Listed below are 8 point defects in crystals that contain vanadium. For each, the maximum shift of a host atom and maximum atomic spin moment were obtained by calculation with rVV10 in the unnamed code.

```
crystal     crystal structure                                                                      defect  max. shift of a host atom (Å)  max. spin moment of an atom (μB)
VMoSe4                  P-6m2                                                Mo vacancy, cell of 23 atoms                            0.0                               0.9
V2Mo2Te7Se               P3m1                                  Mo vacancy (site 1 of 2), cell of 35 atoms                            0.1                               1.0
VPtSnS6                    Cm                                            V interstitial, cell of 28 atoms                            0.4                               1.7
VSnTe4                   P2/m                                            C interstitial, cell of 25 atoms                            0.7                               1.3
VClO                     Pmmn  Ar interstitial, +1.5% biaxial strain in the (001) plane, cell of 25 atoms                            0.8                               1.5
VMoTe3S                  P3m1                                  Te vacancy (site 1 of 3), cell of 23 atoms                            1.2                               0.3
VWTe2Se2                P-6m2                                           Se interstitial, cell of 25 atoms                            1.3                               0.5
NbVMo2S8                P-6m2                                            V interstitial, cell of 37 atoms                            1.4                               1.5
```

No systematic dependence of the maximum shift of a host atom on the maximum atomic spin moment can be discerned among the crystals listed. The maximum shift of a host atom ranges from 0.0 Å for the Mo vacancy in VMoSe4 to 1.4 Å for the V interstitial in NbVMo2S8.